**Calculated substitution energy, density of states near the Fermi level and distance to the site's neighbours for point defects in crystals that contain aluminium**

Each row gives substitution energy, density of states near the Fermi level and distance to the site's neighbours for one of 12 point defects in crystals that contain aluminium. The numbers were calculated with r2SCAN, using the unnamed code.

```
crystal    crystal structure                      defect  substitution energy (eV)  DOS within 0.4 eV of the Fermi level (states/eV per atom)  mean distance to neighbours (Å)
LuAl7Au3                R-3c  Cd-doped, cell of 44 atoms                       2.0                                                       0.15                            2.682
Al3Cu2                 P-3m1  Ni-doped, cell of 30 atoms                      -1.4                                                       0.23                            2.571
CrAl10W                 P312  Ge-doped, cell of 36 atoms                       1.0                                                       0.24                            2.786
Al5Mo                   R-3c  Ga-doped, cell of 48 atoms                       0.4                                                       0.24                            2.788
MnAl12                  Im-3  Co-doped, cell of 52 atoms                       0.0                                                       0.28                            2.656
AlPd               CsCl type  Cd-doped, cell of 32 atoms                       0.9                                                       0.31                            2.760
Al2Ir                 P4/mmm  Ag-doped, cell of 24 atoms                       3.2                                                       0.32                            2.657
NbAl3                 I4/mmm  Ni-doped, cell of 36 atoms                       1.3                                                       0.34                            2.784
Ba3Al3Ga2           P6_3/mmc  In-doped, cell of 32 atoms                       0.0                                                       0.40                            2.855
Al2Pt           antifluorite  Mn-doped, cell of 24 atoms                       3.6                                                       0.41                            2.570
Ti2AlC              P6_3/mmc   S-doped, cell of 32 atoms                       0.1                                                       0.42                            2.265
TiV3Al2C2               P3m1  Ga-doped, cell of 32 atoms                       0.0                                                       0.49                            2.821
```

Of all entries, In-doped Ba3Al3Ga2 has the largest distance to the site's neighbours, 2.855 Å. S-doped Ti2AlC has the smallest one, 2.265 Å. We see no clear pattern between substitution energy and distance to the site's neighbours in this set. These are neutral defects. Atoms removed or added are exchanged with the pure elements.